# Shear modulus, elastic constant C11 and minimum optical phonon frequency of crystals of space group P-3m1

The table below lists the shear modulus, elastic constant C11 and minimum optical phonon frequency of 13 crystals of space group P-3m1. All values were calculated with PBEsol in VASP 6.6.1.

| crystal | shear modulus (GPa) | C11 (GPa) | min. optical phonon at Γ (cm⁻¹) |
|---|---|---|---|
| Zr2SiN3 | 128 | 373.3 | 146.9 |
| Pd3Si2 | 34 | 237.5 | 98.5 |
| BaSr2O3 | 50 | 150.3 | 65.4 |
| ZnNiSn2 | 40 | 137.1 | 120.0 |
| SrCa2N2 | 31 | 126.7 | 81.5 |
| AlInCu2S4 | 17 | 92.2 | 17.6 |
| YbMg2Sb2 | 30 | 86.8 | 80.0 |
| Pb3Te2Se | 28 | 83.8 | 45.6 |
| SrCa2P2 | 24 | 79.7 | 109.1 |
| SrCa2As2 | 22 | 72.0 | 96.8 |
| In3Te2S | 13 | 70.8 | 60.7 |
| SrMg2Bi2 | 24 | 70.0 | 55.1 |
| SrCa2Sb2 | 17 | 59.5 | 74.2 |

Among these crystals, the elastic constant C11 is highest for Zr2SiN3, where it reaches 373.3 GPa. It is lowest for SrCa2Sb2, at 59.5 GPa. In this table, a higher shear modulus mostly comes with a higher elastic constant C11. We should read this as a tendency, since not every pair of crystals follows it. SrCa2P2 does not follow this pattern. Its shear modulus of 24 GPa is higher than the 17 GPa of AlInCu2S4, yet its elastic constant C11, 79.7 GPa, is lower than that of AlInCu2S4 (92.2 GPa).